For 10 crystals of space group P4mm that contain copper, we calculated shear modulus, density and bulk modulus with PET-OMat-S in UPET. The results are in the table.

| crystal | shear modulus (GPa) | density (g/cm³) | bulk modulus (GPa) |
|---|---|---|---|
| Mn3Cu3Sn2 | 46.30 | 8.434 | 100.1 |
| ZnFeCuMo | 58.31 | 8.732 | 155.8 |
| Co2NiCu8Ag4Rh | 40.08 | 9.491 | 133.2 |
| CoNiCu2 | 69.57 | 8.993 | 166.3 |
| TiCoNiCu | 51.94 | 7.809 | 167.0 |
| MgFeCuMo | 50.35 | 6.913 | 121.4 |
| Al7Ni2Cu3Ru2 | 70.08 | 6.373 | 147.6 |
| Al3NiCuPt | 41.82 | 8.247 | 148.4 |
| AlCuIrRu | 78.59 | 11.839 | 195.6 |
| Ta2CuRu | 73.75 | 14.000 | 205.7 |

Of all crystals here, AlCuIrRu has the highest shear modulus (78.59 GPa) and Co2NiCu8Ag4Rh the lowest shear modulus (40.08 GPa). Where the bulk modulus is higher, the shear modulus is usually higher too.

The trend fails for TiCoNiCu and Al7Ni2Cu3Ru2. TiCoNiCu has the higher bulk modulus of the two, 167.0 GPa against 147.6 GPa. Still, its shear modulus is lower, at 51.94 GPa against 70.08 GPa. This also happens for Co2NiCu8Ag4Rh and Mn3Cu3Sn2. Co2NiCu8Ag4Rh has the higher bulk modulus, 133.2 GPa compared with 100.1 GPa. Still, the shear modulus of Co2NiCu8Ag4Rh is lower, 40.08 GPa compared with 46.30 GPa.